**Formation energy and mean nearest-neighbour distance of crystals that contain aluminium**

Table 1 lists the formation energy and mean nearest-neighbour distance of 10 crystals that contain aluminium, calculated at the MACE-MPA-0 level with MACE. Unlike the other columns, the mean atomic mass is obtained from the formula rather than from the calculations. Not all of these crystals are necessarily accessible, since calculations of this kind do not address whether they can be made, and some exist only on paper.

```json
[
  {"crystal": "Y2AlGaO6 (R-3)", "formation energy (eV/atom)": -3.11, "mean atomic mass (u)": 37, "mean nearest-neighbour distance (Å)": 1.98},
  {"crystal": "AlRuBi2O6 (I4/m)", "formation energy (eV/atom)": -1.57, "mean atomic mass (u)": 64, "mean nearest-neighbour distance (Å)": 2.04},
  {"crystal": "Al5BN6 (P3m1)", "formation energy (eV/atom)": -1.23, "mean atomic mass (u)": 19, "mean nearest-neighbour distance (Å)": 1.81},
  {"crystal": "Al2GaAsN2 (Imm2)", "formation energy (eV/atom)": -0.73, "mean atomic mass (u)": 38, "mean nearest-neighbour distance (Å)": 2.03},
  {"crystal": "AlGa4BN6 (Cm)", "formation energy (eV/atom)": -0.64, "mean atomic mass (u)": 33, "mean nearest-neighbour distance (Å)": 1.81},
  {"crystal": "V2AlC (P6_3/mmc)", "formation energy (eV/atom)": -0.54, "mean atomic mass (u)": 35, "mean nearest-neighbour distance (Å)": 2.20},
  {"crystal": "LaAl4Co (Pmma)", "formation energy (eV/atom)": -0.53, "mean atomic mass (u)": 51, "mean nearest-neighbour distance (Å)": 2.56},
  {"crystal": "Al2Ga2As3N (Cm)", "formation energy (eV/atom)": -0.43, "mean atomic mass (u)": 54, "mean nearest-neighbour distance (Å)": 2.17},
  {"crystal": "AlGa2InAs4 (P3m1)", "formation energy (eV/atom)": -0.34, "mean atomic mass (u)": 73, "mean nearest-neighbour distance (Å)": 2.51},
  {"crystal": "AlP (rock salt)", "formation energy (eV/atom)": -0.34, "mean atomic mass (u)": 29, "mean nearest-neighbour distance (Å)": 2.53}
]
```

Across the table, formation energy and mean nearest-neighbour distance broadly rise together. Exceptions do occur. AlGa4BN6 has a higher formation energy than AlRuBi2O6 (-0.64 eV/atom against -1.57 eV/atom), yet its mean nearest-neighbour distance is smaller (1.81 Å against 2.04 Å). Likewise, AlGa2InAs4 shows a higher formation energy than LaAl4Co (-0.34 eV/atom and -0.53 eV/atom, respectively) but a mean nearest-neighbour distance that is smaller (2.51 Å against 2.56 Å).